Band gaps for crystals of space group Cmc2_1: calculated values

Below, the band gaps are listed for 11 crystals of space group Cmc2_1. These values were obtained from calculations with PBEsol in GPAW 26.7.0. Structural relaxation had been carried out beforehand with PBE. The mean atomic mass is not a result of the calculations but follows directly from the formula.

```
crystal    mean atomic mass (u)  band gap (eV)
RuMoN2                       56          0.000
WP2                          82          0.000
MoP2                         53          0.000
Ni3PtSi4                     60          0.000
NiAs                         67          0.000
Zn3SO2                       43          1.127
Zn2CdS3                      57          1.515
Sc2HfGeO7                    41          1.736
Sc2ZrGeO7                    33          1.792
Sc2TiGeO7                    29          3.052
ScTaO4                       48          3.365
```

When one element is exchanged for heavier members of the same group, as in Sc2TiGeO7 3.052 eV, Sc2ZrGeO7 1.792 eV, Sc2HfGeO7 1.736 eV, the band gap falls at each step. A tendency can be seen for the band gap to be smaller where the mean atomic mass is higher.

Against this tendency, Zn2CdS3 has a higher mean atomic mass than MoP2 (57 u against 53 u) and still a larger band gap (1.515 eV against 0.000 eV). The 4 crystals that contain scandium have a mean band gap of 2.486 eV, and the others one of 0.377 eV.